The electron affinity, surface energy, band gap and mean nearest-neighbour distance of films that contain arsenic from calculations

This table gives calculated electron affinity, surface energy, band gap and mean nearest-neighbour distance for 12 films that contain arsenic. All values come from PBE calculations that we run in GPAW 26.7.0.

```
crystal            crystal structure    film  electron affinity (eV)  surface energy (J/m²)  band gap (eV)  mean nearest-neighbour distance (Å)
Li3As(11-20)                  P6/mmm   9.0 Å                   2.892                    0.5          1.146                                2.459
ZnAs(010)                       Pbca   3.7 Å                   3.607                    0.4          1.137                                2.434
AlGa2Sb2As(100)                 Imm2   8.6 Å                   4.167                    0.5          0.530                                2.579
AlGa3SbAs3(11-20)               P3m1   4.1 Å                   3.713                    0.4          1.715                                2.462
Ga5Sb2As3(100)                    C2   9.4 Å                   3.704                    0.7          0.832                                2.564
InAs(110)                zinc blende   6.5 Å                   4.382                    0.5          0.524                                2.664
Al2Ga3As5(100)                  Imm2   8.1 Å                   3.979                    0.6          1.157                                2.470
Al2AsP(100)                    P-4m2   9.9 Å                   4.595                    0.8          0.846                                2.402
GaIn2As3(11-20)                 P3m1   8.5 Å                   4.055                    0.4          0.882                                2.569
Ga2BAs3(100)                    Imm2   5.7 Å                   4.776                    0.6          0.232                                2.219
Mg2AsI(11-20)                    R3m   4.4 Å                   3.335                    0.3          1.900                                2.583
Al3SbAs2(010)                   Imm2  18.8 Å                   4.241                    0.7          0.612                                2.511
```

As a rule, the table shows a smaller band gap for crystals whose electron affinity is larger. Al2AsP(100) does not follow this trend. Its electron affinity is larger than that of AlGa2Sb2As(100) (4.595 eV against 4.167 eV), but its band gap is larger (0.846 eV against 0.530 eV).